**Surface energy, mean nearest-neighbour distance, electron affinity and band gap across films with (110) faces that contain oxygen**

The table below has 8 films with (110) faces that contain oxygen in it. The columns are surface energy, mean nearest-neighbour distance, electron affinity and band gap. None of it is measured. It all comes from PBE runs in GPAW.

```
crystal	crystal structure	film	surface energy (J/m²)	mean nearest-neighbour distance (Å)	electron affinity (eV)	band gap (eV)
BaSrO2(110)	P4/mmm	13.6 Å	0.3	2.6100	1.10	1.968
CdO(110)	zinc blende	5.5 Å	0.7	2.1256	4.72	0.823
CdPdO2(110)	Pmna	3.5 Å	0.8	2.0167	4.83	0.643
TiO2(110)	I4_1/amd	5.4 Å	0.9	1.8254	4.41	2.840
SiGeO4(110)	C222_1	10.1 Å	1.0	1.6782	4.52	3.842
NbNO(110)	I4_1md	8.4 Å	1.2	1.8762	4.54	1.736
HfSiO4(110)	F-43m	8.8 Å	1.5	1.6859	5.20	0.696
HfO2(110)	I4_1/amd	7.1 Å	1.7	2.0035	2.61	3.316
```

Put the electron affinity next to the band gap. Mostly, when one goes up, the other goes down. The trend isn't perfect. Compare SiGeO4(110) with BaSrO2(110). Electron affinity: 4.52 eV and 1.10 eV. Band gap: 3.842 eV and 1.968 eV. So SiGeO4(110) has the larger electron affinity, but its band gap is larger. For the electron affinity, the two ends are HfSiO4(110) at 5.20 eV and BaSrO2(110) at 1.10 eV.